## Comparison of crystals that contain sodium by bulk modulus, elastic constant C33 and Young's modulus

Below are 13 crystals that contain sodium with their bulk modulus, elastic constant C33 and Young's modulus, each calculated in UPET using PET-MAD-S 1.6+D3(BJ).

<table>
<tr><th>crystal</th><th>structure</th><th>bulk modulus (GPa)</th><th>C33 (GPa)</th><th>Young's modulus (GPa)</th></tr>
<tr><td>KNaSe</td><td>P4/nmm</td><td>22</td><td>41</td><td>28.2</td></tr>
<tr><td>NaGaTeS</td><td>R3m</td><td>29</td><td>44</td><td>17.4</td></tr>
<tr><td>NaLiSe</td><td>P4/nmm</td><td>31</td><td>59</td><td>49.7</td></tr>
<tr><td>NaHgSb</td><td>P6_3/mmc</td><td>32</td><td>30</td><td>37.2</td></tr>
<tr><td>NaAgSe</td><td>P4/nmm</td><td>41</td><td>63</td><td>34.7</td></tr>
<tr><td>NaBiF4</td><td>R-3m</td><td>50</td><td>46</td><td>61.8</td></tr>
<tr><td>NaYF4</td><td>R-3m</td><td>60</td><td>76</td><td>95.1</td></tr>
<tr><td>NaAsF4</td><td>R-3m</td><td>68</td><td>83</td><td>56.4</td></tr>
<tr><td>NaLiZrMoO6</td><td>R3</td><td>95</td><td>180</td><td>129.4</td></tr>
<tr><td>NaLiHfMoO6</td><td>R3</td><td>99</td><td>194</td><td>146.1</td></tr>
<tr><td>NaLiTiMoO6</td><td>R3</td><td>99</td><td>195</td><td>98.0</td></tr>
<tr><td>Na2TiMoO6</td><td>R3</td><td>114</td><td>187</td><td>71.9</td></tr>
<tr><td>Na2ZrMoO6</td><td>R3</td><td>125</td><td>187</td><td>150.3</td></tr>
</table>

Crystals with a higher bulk modulus tend to have a higher elastic constant C33 as well. Compare Na2ZrMoO6 with NaLiTiMoO6: the bulk modulus of Na2ZrMoO6 is higher at 125 GPa (against 99 GPa), but its elastic constant C33 of 187 GPa is lower than the 195 GPa of NaLiTiMoO6. Splitting the table gives a mean elastic constant C33 of 189 GPa for the 5 crystals that contain molybdenum and 55 GPa for the rest. Going down the group, the elastic constant C33 does not change in one direction: NaLiTiMoO6 195 GPa, NaLiZrMoO6 180 GPa, NaLiHfMoO6 194 GPa. The highest elastic constant C33 belongs to NaLiTiMoO6 (195 GPa), the lowest to NaHgSb (30 GPa).